For 10 films that contain selenium the table gives surface energy, band gap, electron affinity and ionisation energy. The numbers were calculated with PBE, run in VASP.

```
crystal             crystal structure    film  surface energy (J/m²)  band gap (eV)  electron affinity (eV)  ionisation energy (eV)
BiSb3Te5Se(010)                    Cm   4.3 Å                  0.148          1.480                    3.53                   5.006
CdHgTeSe(11-20)                   R3m   9.1 Å                  0.146          0.946                    4.36                   5.310
HgSe(10-10)                    P3_221   8.7 Å                  0.371          1.093                    4.48                   5.573
Sc2SeC(11-20)                    R-3m   3.5 Å                  1.027          1.546                    2.69                   4.235
Pb3Te2Se(11-20)                 P-3m1   9.1 Å                  0.229          0.999                    3.80                   4.796
RbLuSe2(11-20)                   R-3m   8.3 Å                  0.442          2.145                    2.30                   4.444
ZnCdSe2(11-20)                    R3m  16.8 Å                  0.237          1.164                    4.48                   5.646
Mg5Te3Se2(100)                   C2/m  13.7 Å                  0.325          1.172                    3.98                   5.156
Mg2Cd2TeSe3(11-20)               P3m1   8.8 Å                  0.259          1.889                    3.98                   5.869
Cd5Te3Se2(010)                     Cm   6.9 Å                  0.237          1.432                    4.00                   5.427
```

As the ionisation energy goes up, the electron affinity mostly goes up with it. Mg2Cd2TeSe3(11-20) breaks this: its ionisation energy is higher than that of CdHgTeSe(11-20), 5.869 eV against 5.310 eV, yet its electron affinity is smaller, 3.98 eV against 4.36 eV. Averaged over the 4 crystals that contain cadmium, the electron affinity is 4.21 eV, against 3.46 eV for the rest.